## Young's modulus, Poisson's ratio and lattice parameter a for a set of crystals of space group P6_3/mmc that contain tin

For each of 13 crystals of space group P6_3/mmc that contain tin, the table shows the Young's modulus, Poisson's ratio and lattice parameter a. These figures were computed with MACE-MPA-0, using MACE 0.3.16.

| crystal | Young's modulus (GPa) | Poisson's ratio | a (Å) |
|---|---|---|---|
| ZrNi2Sn | 199.5 | 0.295 | 4.28 |
| ScAuSn | 109.9 | 0.312 | 4.70 |
| Cu3Sn | 91.7 | 0.355 | 5.54 |
| SrAlSn | 69.8 | 0.232 | 4.60 |
| SrInSn | 56.3 | 0.235 | 4.83 |
| LiCuSn | 52.6 | 0.352 | 4.53 |
| SrLiSn | 44.5 | 0.180 | 5.12 |
| Mg3Sn | 36.5 | 0.356 | 6.36 |
| Na2AgSn | 31.3 | 0.318 | 4.89 |
| SrSnPb | 30.6 | 0.333 | 4.79 |
| In2CuSn3 | 30.4 | 0.381 | 4.44 |
| CuAg2Sn3 | 30.2 | 0.406 | 4.34 |
| Na2InSn | 10.9 | 0.412 | 5.21 |

- The Young's modulus mostly runs against the Poisson's ratio. A higher Poisson's ratio usually comes with a lower Young's modulus.
- Not every crystal fits. ScAuSn has the higher Poisson's ratio (0.312, against 0.180 for SrLiSn) but the higher Young's modulus (109.9 GPa, against 44.5 GPa).
- Cu3Sn and Na2AgSn also go against the tendency. Cu3Sn has the higher Poisson's ratio (0.355 against 0.318), yet its Young's modulus is higher than that of Na2AgSn: 91.7 GPa against 31.3 GPa.